### Crystals that contain selenium: effective electron mass, minimum direct gap and effective hole mass

The table below lists the effective electron mass, minimum direct gap and effective hole mass of 9 crystals that contain selenium, calculated with PBE in Quantum ESPRESSO. The mean atomic mass needs no calculation, since the formula alone fixes it.

\begin{tabular}{lrrrr}
\hline
crystal & mean atomic mass (u) & electron mass (mₑ) & minimum direct gap (eV) & hole mass (mₑ) \\
\hline
Sr2SeO (R-3m) & 67.6 & 0.5 & 2.26 & 0.53 \\
Bi2Se3 (Pnma) & 131.0 & 0.3 & 0.95 & 0.60 \\
Mg2Zn3SeS4 (R3m) & 45.2 & 0.2 & 1.76 & 0.63 \\
Mg2Zn2TeSeS2 (P1) & 56.3 & 0.2 & 1.43 & 0.44 \\
MgZn3SeS3 (R3m) & 49.4 & 0.2 & 1.58 & 0.41 \\
Zn3Cd5SeS7 (R3m) & 66.3 & 0.1 & 1.04 & 0.36 \\
Zn7Se5S2 (R3m) & 65.5 & 0.1 & 1.18 & 0.29 \\
Zn3Te2Se (Imm2) & 88.4 & 0.1 & 0.93 & 0.18 \\
Cd5Se4S (R3m) & 91.0 & 0.1 & 0.51 & 0.17 \\
\hline
\end{tabular}

In general, where the mean atomic mass is higher, the minimum direct gap is smaller, with some exceptions. It does not hold for Sr2SeO and Mg2Zn2TeSeS2. Here the crystal with the higher mean atomic mass, Sr2SeO (67.6 u against 56.3 u), is also the one whose minimum direct gap is larger (2.26 eV against 1.43 eV).